In what follows, 9 films that contain tin are compared by their work function and mean nearest-neighbour distance, all calculated with PBE in GPAW.

```
crystal          crystal structure                              film  work function (eV)  mean nearest-neighbour distance (Å)
Sn3F(0001)                       –  12 Å, H-capped, F at the surface                6.94                                2.401
Cu3Sn(100)                    Pmmn                             6.5 Å                4.57                                2.650
GaCo2Sn(110)                P4/mmm                             6.4 Å                4.54                                2.541
Ga2SiSn(100)                     –           11 Å, Si at the surface                4.35                                2.722
Ga2Ni3Sn2(001)                C2/m                            14.7 Å                4.24                                2.464
Ga2GeSn(100)                     –           11 Å, Ge at the surface                4.19                                2.772
AuPdSn8(010)                  C222                            11.8 Å                4.01                                2.810
Al6Cd2Sn(100)                    –            9 Å, Sn at the surface                3.86                                2.808
LaYAlGe2Sn(100)                  –           10 Å, La at the surface                2.49                                2.897
```

A larger mean nearest-neighbour distance is, for the most part, accompanied by a smaller work function. One exception is Cu3Sn(100): its mean nearest-neighbour distance is larger than that of Ga2Ni3Sn2(001) (2.650 Å against 2.464 Å), yet its work function, 4.57 eV, is larger than that of Ga2Ni3Sn2(001), 4.24 eV. Of the crystals listed, LaYAlGe2Sn(100) has the largest mean nearest-neighbour distance, 2.897 Å, and Sn3F(0001) the smallest, 2.401 Å.